## Calculated density of states near the Fermi level and maximum atomic spin moment of films with (10-10) faces

The density of states near the Fermi level and maximum atomic spin moment given here for 13 films with (10-10) faces come from PBE calculations in SIESTA. Structures had been relaxed with PBEsol before these calculations.

\begin{tabular}{lrrrr}
\hline
crystal & crystal structure & film & DOS within 0.2 eV of the Fermi level (states/eV per atom) & max. spin moment of an atom (μB) \\
\hline
CrPtTe4(10-10) & P-3m1 & 13.7 Å & 0.5 & 3.188 \\
V3P2Se(10-10) & – & 8 Å, Se at the surface & 1.0 & 0.972 \\
FeSb(10-10) & NiAs type & 10.3 Å & 1.2 & 1.873 \\
V3P2S(10-10) & – & 8 Å, S at the surface & 0.9 & 1.040 \\
AlCo(10-10) & R-3m & 3.9 Å & 1.0 & 1.389 \\
FeNi(10-10) & R-3m & 4.3 Å & 1.1 & 2.972 \\
Zr3Ti(10-10) & – & 11 Å, Ti at the surface & 1.5 & 1.174 \\
FeCo(10-10) & R-3m & 3.6 Å & 1.1 & 2.916 \\
MnCrTe2(10-10) & P-3m1 & 3.5 Å & 0.7 & 4.122 \\
MnCoS2(10-10) & P-3m1 & 5.7 Å & 0.7 & 1.894 \\
V3AsP2(10-10) & – & 8 Å, As at the surface & 0.8 & 0.777 \\
CrFeTe2(10-10) & P-3m1 & 10.4 Å & 0.9 & 3.284 \\
CoPd(10-10) & R-3m & 3.8 Å & 1.4 & 2.112 \\
\hline
\end{tabular}

- The maximum atomic spin moment is largest for MnCrTe2(10-10) and smallest for V3AsP2(10-10), at 4.122 μB and 0.777 μB.
- In this table, the maximum atomic spin moment does not follow the density of states near the Fermi level in any clear way.
- Of the crystals, 3 contain tellurium. Their mean maximum atomic spin moment is 3.531 μB, against 1.712 μB for the rest.